Calculations with MACE-MPA-0 in MACE 0.3.16 have now been completed for 10 crystals that contain lithium, and the table presents the resulting transverse speed of sound, shear modulus and elastic constant C11.

| crystal | transverse speed of sound (km/s) | shear modulus (GPa) | C11 (GPa) |
|---|---|---|---|
| LiMg2Ga (Heusler) | 2.47 | 17.1 | 39.0 |
| Li3NbS4 (P-43m) | 2.27 | 8.9 | 39.4 |
| BaLi4Se2I2 (P4/mmm) | 1.74 | 10.4 | 41.8 |
| LiPb (CsCl type) | 1.37 | 14.6 | 42.4 |
| LiY3Se2S3 (P-62m) | 1.35 | 5.0 | 53.1 |
| Li8IrO6 (P6_3cm) | 2.81 | 29.9 | 114.5 |
| Li2BiSbS4 (P4/mmm) | 2.66 | 33.1 | 127.0 |
| Li2Ta3MnO8 (R3m) | 2.00 | 29.3 | 188.8 |
| NaLiFe4O6 (P-3m1) | 3.17 | 45.5 | 228.5 |
| LiZnN (half-Heusler) | 4.08 | 80.7 | 256.6 |

A higher shear modulus is, for the most part, accompanied by a higher transverse speed of sound. LiPb and Li3NbS4 form an exception: the higher shear modulus belongs to LiPb (14.6 GPa, compared with 8.9 GPa), whereas its transverse speed of sound (1.37 km/s) is lower than that of Li3NbS4 (2.27 km/s). Of the crystals in the table, LiZnN has the highest transverse speed of sound, at 4.08 km/s, and LiY3Se2S3 the lowest, at 1.35 km/s.